Densities of states near the Fermi level across crystals that contain nickel

For 10 crystals that contain nickel I calculated the densities of states near the Fermi level with PBE, using FLEUR, and collected the results below. All structures come from an earlier relaxation with PBEsol. No calculation is behind the mean atomic mass. It is read off the formula.

```
crystal      structure  mean atomic mass (u)  DOS within 0.2 eV of the Fermi level (states/eV per atom)
Al4CoNi3          R-3m                    43                                                       0.50
Ti3Co2NiSi3       Amm2                    45                                                       0.74
TiVMnNi           P4mm                    53                                                       1.26
NiSe         NiAs type                    69                                                       0.62
FeCoNi3Pd3       P-4m2                    76                                                       1.19
Mn2Ni4PdPt        Pmm2                    81                                                       0.97
NiRu2            P-62m                    87                                                       1.15
LuNi4Sn          F-43m                    88                                                       0.84
In2Co2NiAu        P3m1                   101                                                       0.79
Ni3Au3Sn2        P-6m2                   126                                                       0.58
```

Density of states near the Fermi level and mean atomic mass don't follow each other in any obvious way here. The density of states near the Fermi level runs from 0.50 states/eV per atom for Al4CoNi3 up to 1.26 states/eV per atom for TiVMnNi.